Below are 6 crystals that contain niobium with their band gaps. The values come from GLLB-SC calculations in GPAW 26.7.0. Structural relaxation had been carried out beforehand with HSE06. The mean atomic mass is not a calculated result. It follows from the formula.

```
crystal    structure  mean atomic mass (u)  band gap (eV)
LiNbO3           R3c                  29.6           6.18
TaNbO5            Cm                  50.6           5.38
Nb2O5           C2/m                  38.0           4.67
KNbO3           P4mm                  36.0           3.76
NbAlPb2O6      Fm-3m                  63.0           4.39
NaNbO3          P4mm                  32.8           3.97
```

At 6.18 eV, the band gap of LiNbO3 is the largest in the table. That of KNbO3, 3.76 eV, is the smallest. No consistent trend connects the mean atomic mass with the band gap in the table.